**Computed formation energy, volume per atom and density of selected crystals of space group R-3m**

Values of formation energy, volume per atom and density were computed with AM05 in VASP 6.6.1 for 14 crystals of space group R-3m. They are listed below.

```
crystal     formation energy (eV/atom)  volume per atom (Å³)  density (g/cm³)
GeSn                             0.024                28.976             5.48
CaGeN2                          −0.126                17.637             3.31
TiAl                            −0.189                16.292             3.81
HgPbS2                          −0.223                22.977             8.53
ZrSn3Te8                        −0.256                31.607             6.43
Li4GaIn2Bi                      −0.280                19.150             5.81
Li4GaIn2Sb                      −0.301                18.528             5.03
InAgSe2                         −0.312                21.776             7.26
Ti3Co4Cu                        −0.353                11.926             7.71
NiRuSi4                         −0.437                13.806             5.45
Ti3Co4Pt                        −0.480                12.348             9.66
MgCN2                           −0.624                10.936             2.44
Ti2AlC                          −0.690                13.677             4.09
CaCN2                           −0.900                14.469             2.30
```

The largest volume per atom in the table is that of ZrSn3Te8, 31.607 Å³, and the smallest is that of MgCN2, 10.936 Å³. Crystals with a higher formation energy mostly also have a larger volume per atom. This does not hold for TiAl and InAgSe2: TiAl has the higher formation energy of the two, −0.189 eV/atom compared with −0.312 eV/atom, while its volume per atom of 16.292 Å³ is smaller than the 21.776 Å³ of InAgSe2. Averaged over the 3 crystals that contain carbon, the volume per atom is 13.027 Å³, compared with 19.548 Å³ for the remaining crystals.